### Crystals of space group Cm: computed minimum direct gaps

Using CP2K at the LDA level, we obtain the minimum direct gaps of 10 crystals of space group Cm, listed in the table. The crystal structures stem from an earlier relaxation with PBE+D3(BJ). The mean atomic mass does not come from the calculations. It follows from the formula.

```
crystal       minimum direct gap (eV)  mean atomic mass (u)
GaIn2Se2S                        0.39                    82
Ga3TeSe2                         0.36                    82
Mo2TeS3                          1.26                    69
Sc3BiTe5Se                       0.40                   106
Sc2Bi2Te3Se3                     0.33                   113
In6TeSe2S3                       0.17                    89
MoSeS                            1.36                    69
AsPN2Cl4                         2.77                    34
AlB5P3N3                         1.15                    18
Sb4Te4SeS                        0.26                   111
```

Sorting by minimum direct gap, we find that the mean atomic mass mostly falls as the minimum direct gap rises. A case that does not fit is the comparison of Sc3BiTe5Se (minimum direct gap 0.40 eV, mean atomic mass 106 u) with Ga3TeSe2 (minimum direct gap 0.36 eV, mean atomic mass 82 u), where the larger minimum direct gap is accompanied by a higher mean atomic mass. Sc2Bi2Te3Se3 and In6TeSe2S3 also depart from the tendency. Sc2Bi2Te3Se3 has the larger minimum direct gap of the two, at 0.33 eV against 0.17 eV, yet its mean atomic mass of 113 u is higher than the 89 u of In6TeSe2S3. Grouping the 7 crystals that contain selenium gives a mean minimum direct gap of 0.47 eV. Outside this group the mean is 1.73 eV.